**Crystals of space group P312 that contain oxygen compared by density and lattice parameter a**

Here we have 10 crystals of space group P312 that contain oxygen. For each one, the density and lattice parameter a were calculated with SevenNet-0 in SevenNet 0.13.0.

| crystal | density (g/cm³) | a (Å) |
|---|---|---|
| TiGeO4 | 2.3 | 5.68 |
| ScAlCu2O4 | 4.7 | 5.32 |
| KAuSeO6 | 4.8 | 5.22 |
| SrMoTeO6 | 5.0 | 5.38 |
| SrGeTeO6 | 5.1 | 5.15 |
| ScGaCu2O4 | 5.2 | 5.44 |
| ScInCu2O4 | 5.3 | 5.73 |
| BaTaSbO6 | 6.1 | 5.42 |
| PbSbAsO6 | 6.5 | 5.19 |
| InAg5AsO6 | 7.6 | 5.67 |

In the table, ScInCu2O4 has the largest lattice parameter a. That value is 5.73 Å. At the other end sits SrGeTeO6, with 5.15 Å. For these crystals, the lattice parameter a and the density show no clear link. Take this series: ScAlCu2O4 5.32 Å, ScGaCu2O4 5.44 Å, ScInCu2O4 5.73 Å. One element steps down its group. With each step the lattice parameter a increases.